The values of densities of states near the Fermi level shown here for 6 crystals of space group P3m1 come from HISS calculations carried out in the unnamed plane-wave code. Structures were not relaxed in these runs but taken from a prior relaxation with r2SCAN. The mean atomic mass was worked out from the formula of each crystal, not from the calculations.

```
crystal     DOS within 0.2 eV of the Fermi level (states/eV per atom)  mean atomic mass (u)
ZrTa3Al2C2                                                      0.269                 89.01
ZrHf3Al2C2                                                      0.233                 88.09
Nb4MoCN4                                                        0.190                 53.56
NbWSi2C4                                                        0.236                 47.62
ZrNb3Al2C2                                                      0.312                 55.99
TaNb4CN4                                                        0.204                 62.06
```

The density of states near the Fermi level is highest for ZrNb3Al2C2 and lowest for Nb4MoCN4, at 0.312 states/eV per atom and 0.190 states/eV per atom respectively. We see no consistent pattern between the density of states near the Fermi level and the mean atomic mass among these entries. Averaged over the 3 entries that contain zirconium, the density of states near the Fermi level comes to 0.271 states/eV per atom, against 0.210 states/eV per atom for the remaining crystals. Whether all of these crystals can be made is not something these calculations show. Some of them have only ever been modelled.